# Crystals that contain gallium: volume per atom, bulk modulus and elastic constant C11

Calculated volume per atom, bulk modulus and elastic constant C11 of 18 crystals that contain gallium are given below. Method: PET-OMAD-S+D3(BJ). Program: UPET 0.3.1.

| crystal | volume per atom (Å³) | bulk modulus (GPa) | C11 (GPa) |
|---|---|---|---|
| GaAlN2 (P-4m2) | 10.74 | 195 | 368.9 |
| AlGaIn4P6 (P3m1) | 23.01 | 74 | 118.1 |
| Ga4InP5 (I-4m2) | 20.52 | 81 | 145.2 |
| AlGa2As3 (I-4m2) | 22.10 | 70 | 127.8 |
| Ga3AlN4 (P3m1) | 10.96 | 193 | 345.3 |
| GaInN2 (R-3m) | 10.77 | 203 | 354.2 |
| GaB5N6 (P-62m) | 9.36 | 128 | 738.7 |
| AlGa2P3 (P3m1) | 19.69 | 85 | 153.9 |
| AlGa2Sb3 (P3m1) | 27.73 | 54 | 96.2 |
| Y2GaInN4 (P-42m) | 15.19 | 134 | 179.6 |
| LiGaSe2 (P-3m1) | 18.01 | 55 | 113.5 |
| GaInSb2 (P3m1) | 30.38 | 49 | 77.3 |
| Ga6InN7 (R3m) | 11.73 | 177 | 316.4 |
| Ga5As4P (R3m) | 21.49 | 73 | 134.4 |
| AlGa2P3 (I-4m2) | 19.69 | 85 | 153.5 |
| Al2Ga5InS8 (P3m1) | 20.75 | 42 | 106.4 |
| ScGaN2 (R-3m) | 10.05 | 224 | 435.5 |
| AlGa2N3 (I-4m2) | 10.89 | 193 | 362.3 |

The highest bulk modulus belongs to ScGaN2, at 224 GPa. The lowest belongs to Al2Ga5InS8, at 42 GPa. Crystals with a higher elastic constant C11 mostly have a higher bulk modulus as well.

Against the tendency: elastic constant C11 738.7 GPa for GaB5N6 and 354.2 GPa for GaInN2, bulk modulus 128 GPa and 203 GPa. The bulk modulus of GaB5N6 is thus lower despite its higher elastic constant C11. The mean bulk modulus is 181 GPa among the 8 crystals that contain nitrogen and 67 GPa among the others. Bulk modulus decreases at every step down the group in the series AlGa2N3 193 GPa, AlGa2P3 (I-4m2) 85 GPa, AlGa2As3 70 GPa.